### Table of effective electron mass and lattice parameter c for crystals of space group Cmcm that contain fluorine

Here are 6 crystals of space group Cmcm that contain fluorine with their effective electron mass and lattice parameter c, calculated with PBE using VASP 6.6.1.

| crystal | electron mass (mₑ) | c (Å) |
|---|---|---|
| CuBF4 | 0.77 | 6.156 |
| NaBF4 | 0.64 | 6.921 |
| LiMgF3 | 0.61 | 7.343 |
| LiZnF3 | 0.57 | 7.504 |
| AgBF4 | 0.66 | 7.348 |
| Cd2SnF6 | 1.51 | 5.605 |

Where the lattice parameter c is larger, the effective electron mass tends to be smaller. AgBF4 and NaBF4 go the other way. The lattice parameter c is 7.348 Å for AgBF4 and 6.921 Å for NaBF4, so larger for AgBF4, but the effective electron mass of AgBF4 is larger, 0.66 mₑ against 0.64 mₑ. In terms of lattice parameter c, the range runs from 5.605 Å for Cd2SnF6 up to 7.504 Å for LiZnF3.